**Table of distance to the site's neighbours and change in volume per atom for point defects in crystals that contain tungsten**

For each of 14 point defects in crystals that contain tungsten, the table gives distance to the site's neighbours and change in volume per atom. The values come from calculations with PET-OMat-S+D3(BJ), carried out in UPET 0.3.1.

| crystal | crystal structure | defect | mean distance to neighbours (Å) | change in volume (%) |
|---|---|---|---|---|
| WSeS | P6_3mc | N-doped, cell of 24 atoms | 2.0393 | -1.3 |
| ZrWN2 | P-6 | Hf-doped, cell of 36 atoms | 2.0945 | -0.1 |
| W2SeS3 | P3m1 | 16.7% P | 2.4306 | -0.5 |
| WMoS4 | Pmma | Nb-doped, cell of 24 atoms | 2.4457 | 0.7 |
| W3MoSe2S6 | Pm | P-doped, cell of 24 atoms | 2.4469 | -0.8 |
| WMo3Se8 | Pmm2 | Fe-doped, cell of 24 atoms | 2.4558 | -0.9 |
| W4Te2SeS5 | Cm | 25% Ta | 2.4781 | 0.5 |
| W2Se3S | P3m1 | Br-doped, cell of 24 atoms | 2.6090 | 1.4 |
| W2TeSe2S | P3m1 | 8.33% Br | 2.6471 | 0.6 |
| W5Te4Se2S4 | Cm | 10% Sb | 2.7083 | 2.8 |
| WTeSe | P-6m2 | Nb-doped, cell of 24 atoms | 2.7456 | 0.4 |
| W4TeSe7 | P3m1 | I-doped, cell of 36 atoms | 2.7512 | 1.2 |
| W3MoSe3S5 | Cm | Bi-doped, cell of 24 atoms | 2.8418 | 2.3 |
| WMoSe4 | Pmmn | 12.5% Bi | 2.8773 | 3.8 |

Crystals with a larger distance to the site's neighbours tend to have a larger change in volume per atom. The tendency does not hold in every case. Compare Fe-doped WMo3Se8 and Hf-doped ZrWN2: the former has the larger distance to the site's neighbours (2.4558 Å against 2.0945 Å), but its change in volume per atom is smaller (-0.9 % against -0.1 %). Of all entries, WMoSe4 with 12.5% Bi has the largest change in volume per atom, 3.8 %, and N-doped WSeS the smallest change in volume per atom, -1.3 %.